Crystals of three elements: elastic constant C12, shear modulus and lattice thermal conductivity at 300 K

VASP 6.6.1 calculations with PBEsol gave the elastic constant C12, shear modulus and lattice thermal conductivity at 300 K of the 8 crystals of three elements tabulated below.

```
crystal      structure  C12 (GPa)  shear modulus (GPa)  lattice thermal conductivity at 300 K (W/(m K))
GaAl3N4          I-42m     155.78                115.7                                               97
MgSnO3             R-3     124.27                 78.1                                               13
HfPdSi    half-Heusler     130.49                 64.9                                               41
GaCuO2        P6_3/mmc      87.37                 62.0                                               26
Sr2ZnN2         I4/mmm      35.00                 37.5                                                7
YCuO2         P6_3/mmc      68.43                 35.0                                               17
MgZn3Se4         I-42m      50.34                 23.8                                               12
Cd2SeS           P-4m2      35.79                 16.4                                                9
```

The lattice thermal conductivity at 300 K mostly follows the elastic constant C12, being higher in crystals whose elastic constant C12 is higher. The tendency fails for MgSnO3 compared with GaCuO2: elastic constant C12 124.27 GPa against 87.37 GPa, yet lattice thermal conductivity at 300 K 13 W/(m K) against 26 W/(m K), so its lattice thermal conductivity at 300 K is lower despite its higher elastic constant C12. The elastic constant C12 is highest for GaAl3N4 and lowest for Sr2ZnN2, at 155.78 GPa and 35.00 GPa.